This table lists the longitudinal speed of sound, Debye temperature and shear modulus of 10 crystals that contain nitrogen, calculated with PET-OMat-S in UPET 0.3.1.

```
crystal            longitudinal speed of sound (km/s)  elastic Debye temperature (K)  shear modulus (GPa)
TaN (rock salt)                                   5.1                          337.1                 73.6
Ti3Nb2VN6 (Amm2)                                  8.5                          713.4                138.2
YAl2GaN4 (P-42m)                                  7.3                          521.9                 58.4
Ti3Si3N8 (R3)                                     8.7                          592.0                 55.9
Zr3CN2 (P-3m1)                                    7.7                          640.4                140.8
Al2PN (Ima2)                                      8.4                          636.5                 61.2
ZnSiN2 (R3m)                                      7.8                          660.8                 91.0
Ca6SiGeN2 (Fm-3m)                                 6.2                          437.5                 38.5
HfSi2GeSn2N8 (Pm)                                 6.3                          415.6                 49.7
HfNbN2 (Pmmn)                                     6.7                          556.9                156.6
```

Values of the longitudinal speed of sound lie between 5.1 km/s, for TaN, and 8.7 km/s, for Ti3Si3N8. The Debye temperature and the longitudinal speed of sound broadly increase together: where the Debye temperature is higher, the longitudinal speed of sound is usually higher. One case that departs from this is ZnSiN2, whose Debye temperature of 660.8 K exceeds the 592.0 K of Ti3Si3N8, while its longitudinal speed of sound of 7.8 km/s is lower than the 8.7 km/s of Ti3Si3N8.